**Computed band gap and electron affinity for a set of films with (001) faces that contain oxygen**

For 6 films with (001) faces that contain oxygen, the band gap and electron affinity given below were obtained from HSEsol calculations performed with VASP. Structural relaxation had been carried out beforehand using r2SCAN.

| crystal | crystal structure | film | band gap (eV) | electron affinity (eV) |
|---|---|---|---|---|
| Ta2O5(001) | C2/c | 8.1 Å | 4.41 | 5.07 |
| TiO2(001) | Pnma | 4.5 Å | 3.64 | 3.80 |
| ScGaO3(001) | Pnma | 10.0 Å | 4.41 | 3.08 |
| CaTiO3(001) | Pnma | 10.7 Å | 4.18 | 3.04 |
| MgZnO2(001) | I4_1/amd | 8.5 Å | 2.90 | 2.65 |
| BeO(001) | P4_2/mnm | 8.1 Å | 7.01 | 1.28 |

The largest band gap in the table is that of BeO(001), at 7.01 eV, whereas MgZnO2(001), at 2.90 eV, has the smallest. A comparison of the band gap with the electron affinity reveals no clear trend for the crystals listed.